**Densities of states near the Fermi level across crystals of space group P3m1**

The table lists the densities of states near the Fermi level of 10 crystals of space group P3m1, calculated with SCAN in VASP 6.6.1. All structures were relaxed with PBE+D3(BJ) before these calculations. The mean atomic mass does not come from the calculations. It follows from the formula.

| crystal | mean atomic mass (u) | DOS within 0.2 eV of the Fermi level (states/eV per atom) |
|---|---|---|
| TaReTeS3 | 98 | 0.89 |
| TaReSe2S2 | 98 | 0.71 |
| ZrWTeS3 | 83 | 0.60 |
| TiReSeS3 | 68 | 0.59 |
| TaWSe2S2 | 98 | 0.41 |
| ReMoTe2S2 | 100 | 0.40 |
| ReMoTeS3 | 84 | 0.35 |
| Sn2TeSeS2 | 85 | 0.22 |
| InBPN | 43 | 0.21 |
| Hf2TeSe2S | 112 | 0.17 |

TaReTeS3 has the highest density of states near the Fermi level in the table, 0.89 states/eV per atom, and Hf2TeSe2S the lowest, 0.17 states/eV per atom. The table reveals no clear link between the density of states near the Fermi level and the mean atomic mass. Crystals that contain tantalum (3 of them) reach a mean density of states near the Fermi level of 0.67 states/eV per atom, against 0.36 states/eV per atom for the rest.